The table below lists the maximum gap near the Fermi level and maximum atomic spin moment of 8 point defects in crystals that contain chromium, all calculated with mBJ in VASP. Before these calculations, the structures had already been relaxed with r2SCAN.

| crystal | crystal structure | defect | max. gap near the Fermi level (eV) | max. spin moment of an atom (μB) |
|---|---|---|---|---|
| CrSi2 | P6_222 | Re-doped, cell of 27 atoms | 0.298 | 0.34 |
| LiCrO2 | R-3m | F-doped, cell of 28 atoms | 2.405 | 2.71 |
| NaCrS2 | R-3m | Cr vacancy, cell of 27 atoms | 1.313 | 2.72 |
| KCrO2 | C2/m | H interstitial, cell of 33 atoms | 1.587 | 2.73 |
| ZnCr2O4 | I4_1/amd | O interstitial, cell of 29 atoms | 3.341 | 2.73 |
| Cr4AlCuSe8 | F-43m | 12.5% I | 0.447 | 2.86 |
| NaCrSe2 | R-3m | Cd-doped, cell of 28 atoms | 1.325 | 3.00 |
| MgCr2O4 | spinel | 25% Mn | 1.622 | 3.59 |

We looked for a trend between the maximum gap near the Fermi level and the maximum atomic spin moment here and found none worth stating. The maximum atomic spin moment spans the range from 0.34 μB for Re-doped CrSi2 to 3.59 μB for MgCr2O4 with 25% Mn.